**Table of density of states near the Fermi level and Fermi velocity for elemental crystals**

The table below lists the density of states near the Fermi level and Fermi velocity of 7 elemental crystals. All values were calculated with PBEsol in Elk. All crystals had first been relaxed with r2SCAN, and these structures were then used for the calculations.

```
crystal  structure  DOS within 0.2 eV of the Fermi level (states/eV per atom)  mean Fermi velocity (×10⁵ m/s)
Cu             fcc                                                       0.30                           10.78
Si        I4_1/amd                                                       0.36                           12.60
Pb        I4_1/amd                                                       0.61                           11.96
Zr          P6/mmm                                                       1.02                            3.19
Ta          P6/mmm                                                       1.06                            4.61
V              hcp                                                       1.76                            3.14
Pt             fcc                                                       1.86                            4.19
```

Of all the crystals in the table, Pt had the highest density of states near the Fermi level (1.86 states/eV per atom), and Cu had the lowest density of states near the Fermi level (0.30 states/eV per atom). I found that a higher Fermi velocity usually went together with a lower density of states near the Fermi level. An exception to this was Si: its Fermi velocity (12.60 ×10⁵ m/s) was higher than that of Cu (10.78 ×10⁵ m/s), but its density of states near the Fermi level (0.36 states/eV per atom) was higher than that of Cu (0.30 states/eV per atom). Zr and V had almost the same Fermi velocity (3.19 ×10⁵ m/s and 3.14 ×10⁵ m/s), but their density of states near the Fermi level differed clearly, at 1.02 states/eV per atom and 1.76 states/eV per atom.